Data on densities of states near the Fermi level for crystals that contain tellurium

The table lists densities of states near the Fermi level for 9 crystals that contain tellurium, calculated with HSE06+D3(BJ) in VASP 6.6.1. Structures: relaxed with r2SCAN+D3(BJ) prior to the calculations reported here. Unlike the other quantities, the mean atomic mass requires no calculation beyond the formula.

| crystal | structure | DOS within 0.2 eV of the Fermi level (states/eV per atom) | mean atomic mass (u) |
|---|---|---|---|
| GeTeSe | P3m1 | 0.39 | 93.07 |
| TaPt2Te3Se3 | P3m1 | 0.30 | 132.31 |
| TiTe2 | CdI2 type | 0.27 | 101.02 |
| GaTe | NiAs type | 0.22 | 98.66 |
| TiTeSe | P2_1/m | 0.16 | 84.81 |
| TiTe2 | P6_3/mmc | 0.12 | 101.02 |
| HfTe2 | CdI2 type | 0.08 | 144.56 |
| SnTeSe | P2_1/m | 0.08 | 108.43 |
| As4Te3 | R-3m | 0.06 | 97.50 |

Of all entries, GeTeSe has the highest density of states near the Fermi level, 0.39 states/eV per atom, and As4Te3 the lowest density of states near the Fermi level, 0.06 states/eV per atom. The data give no consistent trend of mean atomic mass with density of states near the Fermi level.